# Computed work function and density of states near the Fermi level for a set of films that contain ruthenium

What follows is a table of work function and density of states near the Fermi level for 7 films that contain ruthenium, computed with CP2K at the optB88-vdW level. The crystal structures used here had already been relaxed with PBEsol before these calculations were run.

| crystal | crystal structure | film | work function (eV) | DOS within 0.2 eV of the Fermi level (states/eV per atom) |
|---|---|---|---|---|
| RhRu2(001) | Cmcm | 6.4 Å | 5.34 | 1.4 |
| SrHfRu4Si4(010) | C2/m | 8.3 Å | 4.44 | 0.7 |
| Ru3Re(0001) | P6_3/mmc | 8.6 Å | 5.23 | 1.2 |
| Al4CuRu(100) | I422 | 11.9 Å | 4.35 | 0.5 |
| GaRu3(0001) | P6_3/mmc | 10.8 Å | 5.01 | 1.3 |
| AlRu3(010) | Immm | 8.6 Å | 5.01 | 1.1 |
| RuMoN2(11-20) | P6_3/mmc | 7.1 Å | 4.97 | 0.6 |

The density of states near the Fermi level is highest for RhRu2(001), with 1.4 states/eV per atom, and lowest for Al4CuRu(100), with 0.5 states/eV per atom. As a rule, though not without exceptions, the crystals whose work function is larger are also those whose density of states near the Fermi level is higher. An example that runs the other way is Ru3Re(0001), whose work function of 5.23 eV is larger than the 5.01 eV of GaRu3(0001), while its density of states near the Fermi level, 1.2 states/eV per atom, is lower than the 1.3 states/eV per atom found for GaRu3(0001).